The table below lists the maximum zone-centre phonon frequency without LO shift, shear modulus, formation energy and volume per atom of 10 crystals that contain hafnium, all calculated with SevenNet-l3i5 in SevenNet. It should be kept in mind that this sort of calculation does not establish whether the crystals can be made, and some are purely hypothetical.

| crystal | max. phonon at Γ, no LO shift (cm⁻¹) | shear modulus (GPa) | formation energy (eV/atom) | volume per atom (Å³) |
|---|---|---|---|---|
| Hf2TiO6 (C222) | 960.21 | 15.05 | -3.1883 | 23.33 |
| Hf2SiGeO8 (I-4) | 813.48 | 90.07 | -2.8495 | 10.22 |
| HfSiSn2O8 (P2/m) | 799.35 | 100.47 | -2.2634 | 11.42 |
| Zr2HfPb3O9 (P3m1) | 750.84 | 49.46 | -2.4806 | 15.08 |
| HfSnPb2O6 (R3m) | 748.60 | 63.88 | -1.9844 | 14.48 |
| Hf2Ta2NbC5 (R-3m) | 668.12 | 165.59 | -0.7879 | 11.79 |
| Ba3HfNb2O9 (P4/mmm) | 621.82 | 80.24 | -2.9563 | 14.54 |
| HfTiN2 (C2/m) | 619.74 | 129.83 | -1.6824 | 10.79 |
| Hf2TaC2N (P-3m1) | 605.11 | 138.50 | -1.2241 | 11.85 |
| HfTaSi (Fmmm) | 353.68 | 72.26 | -0.6287 | 17.38 |

Broadly speaking, crystals whose volume per atom is larger mostly have a lower shear modulus. Comparing Hf2Ta2NbC5 and Hf2SiGeO8 shows an exception. The volume per atom is larger for Hf2Ta2NbC5 (11.79 Å³) than for Hf2SiGeO8 (10.22 Å³). The shear modulus, however, is higher for Hf2Ta2NbC5 (165.59 GPa) than for Hf2SiGeO8 (90.07 GPa). Likewise, Hf2TaC2N and HfSiSn2O8 do not follow the trend. The volume per atom of Hf2TaC2N is larger, at 11.85 Å³ against 11.42 Å³ for HfSiSn2O8, yet the shear modulus of Hf2TaC2N, 138.50 GPa, is higher than that of HfSiSn2O8, 100.47 GPa. Of the crystals in the table, 6 contain oxygen. Their mean shear modulus is 66.53 GPa, while that of the others is 126.55 GPa. The shear modulus ranges from 15.05 GPa for Hf2TiO6 up to 165.59 GPa for Hf2Ta2NbC5.